A survey of crystals that contain sodium: computed density, Young's modulus, elastic constant C44 and elastic constant C12

The following table reports calculated values of the density, Young's modulus, elastic constant C44 and elastic constant C12 for 8 crystals that contain sodium, obtained at the PET-MAD-S 1.6 level in UPET 0.3.1.

```
crystal           structure  density (g/cm³)  Young's modulus (GPa)  C44 (GPa)  C12 (GPa)
Na2WS4               spinel            3.515                   39.0         12       16.1
NaAsNF                  R3m            4.231                   78.8         33       81.0
Na3VSe4               I-43m            3.679                   18.5          3       15.7
Rb2NaBiF6            P4/mmm            4.554                   48.6          9       16.2
NaZnP                P6_3mc            3.021                   54.8          7       31.9
NaLiV2O4              P-3m1            4.633                  284.4         87      128.4
NaScW2O8                I-4            6.674                   80.3         27       74.0
NaMoC3     cubic perovskite            3.827                  131.0          9       10.6
```

On the whole, the elastic constant C44 and the elastic constant C12 rise together: where the elastic constant C44 is higher, the elastic constant C12 is usually higher too. One pair that goes against it is Na2WS4 and NaZnP. Although Na2WS4 has the higher elastic constant C44, 12 GPa compared with 7 GPa, its elastic constant C12 of 16.1 GPa is lower than the 31.9 GPa of NaZnP. NaMoC3 has the lowest elastic constant C12 in the table, 10.6 GPa, whereas that of NaLiV2O4, 128.4 GPa, is the highest. Whether all of these crystals can be made is not something calculations of this kind can settle, and some of them exist only on paper.